Crystals of space group P-6m2 that contain antimony: elastic constant C33, bulk modulus, elastic constant C44 and lattice parameter a

This table gathers 8 crystals of space group P-6m2 that contain antimony and gives the elastic constant C33, bulk modulus, elastic constant C44 and lattice parameter a of each, as SevenNet-0 predicts them in SevenNet.

\begin{tabular}{lrrrr}
\hline
crystal & C33 (GPa) & bulk modulus (GPa) & C44 (GPa) & a (Å) \\
\hline
LiMn6In3Sb3 & 140 & 64 & 31 & 5.5142 \\
Na6BiSb & 32 & 17 & 6 & 5.4299 \\
Gd2GaAu2Sb & 56 & 73 & 18 & 4.6461 \\
InCu2Sb & 115 & 75 & 19 & 4.2031 \\
Mn2BiSb & 95 & 50 & 35 & 4.1930 \\
Ni2BiSb & 151 & 104 & 27 & 4.0700 \\
InNi2Sb & 167 & 111 & 37 & 3.9597 \\
Na2LiSbO4 & 55 & 54 & 29 & 3.6528 \\
\hline
\end{tabular}

No crystal here has a bulk modulus above that of InNi2Sb, 111 GPa, and none falls below that of Na6BiSb, 17 GPa. Crystals with a higher bulk modulus mostly have a higher elastic constant C33 as well. Compare Gd2GaAu2Sb with LiMn6In3Sb3. The bulk modulus is higher for Gd2GaAu2Sb, 73 GPa against 64 GPa, and still the elastic constant C33 of Gd2GaAu2Sb is lower: 56 GPa against 140 GPa. Some of these crystals exist only on paper, and calculations of this kind do not reveal which of them can be made.